This table gives calculated values of the band gap and net spin moment per atom for 13 crystals that contain sulfur, obtained with HSE06 in the unnamed plane-wave code. Before these calculations, the structures had been relaxed with a different method, PBE. Unlike the calculated properties, the mean atomic mass requires nothing beyond the formula.

```
crystal,structure,band gap (eV),net moment per atom (μB),mean atomic mass (u)
V2Te2S,P-6m2,0.0,0.000,77.8
VWS4,Cmmm,0.0,0.388,60.5
VPbS3,P6_3/mmc,0.0,0.200,70.9
VSnS4,Imma,0.0,0.170,49.6
NaCr2S4,P2/m,0.0,0.737,36.5
CrCuS2,P-3m1,1.2,0.750,44.9
Cr2CdS4,spinel,1.8,0.857,49.2
ZnCrAlS4,Imma,2.3,0.429,38.9
Na3LiFe4S8,P1,2.5,0.000,34.7
MnZnS2,Cm,3.0,0.000,46.1
RbKHo2S4,C2/m,3.3,1.000,72.8
MnS,I-4m2,3.4,0.000,43.5
MgMnS2,P-4m2,4.0,0.000,35.8
```

Here the net spin moment per atom and the mean atomic mass do not vary together in any recognizable way. Of the crystals in the table, 4 contain chromium. Their mean net spin moment per atom is 0.693 μB, against 0.195 μB for the remaining crystals.